### Density of states near the Fermi level, mean nearest-neighbour distance and formation energy of selected crystals of space group R-3m

We report the density of states near the Fermi level, mean nearest-neighbour distance and formation energy of 7 crystals of space group R-3m. All values were obtained from PBEsol calculations performed with SIESTA.

| crystal | DOS within 0.2 eV of the Fermi level (states/eV per atom) | mean nearest-neighbour distance (Å) | formation energy (eV/atom) |
|---|---|---|---|
| Hf4WC5 | 0.20 | 2.26 | -0.856 |
| Cu3Ag2 | 0.28 | 2.56 | 0.119 |
| Nb2CO | 0.30 | 2.19 | -1.320 |
| HfTiS4 | 0.40 | 2.46 | -1.372 |
| Ni3Cu3Sn2 | 0.42 | 2.56 | -0.030 |
| Ti2NiRuSi2 | 0.54 | 2.43 | -0.416 |
| Pd5Pt3 | 2.00 | 2.74 | -0.026 |

The mean nearest-neighbour distance ranges from 2.19 Å for Nb2CO to 2.74 Å for Pd5Pt3. With some exceptions, the crystals with a larger mean nearest-neighbour distance also show a higher formation energy. One departure from the trend concerns HfTiS4 and Hf4WC5: the mean nearest-neighbour distance of HfTiS4 is larger (2.46 Å versus 2.26 Å), yet its formation energy (-1.372 eV/atom) is lower than that of Hf4WC5 (-0.856 eV/atom).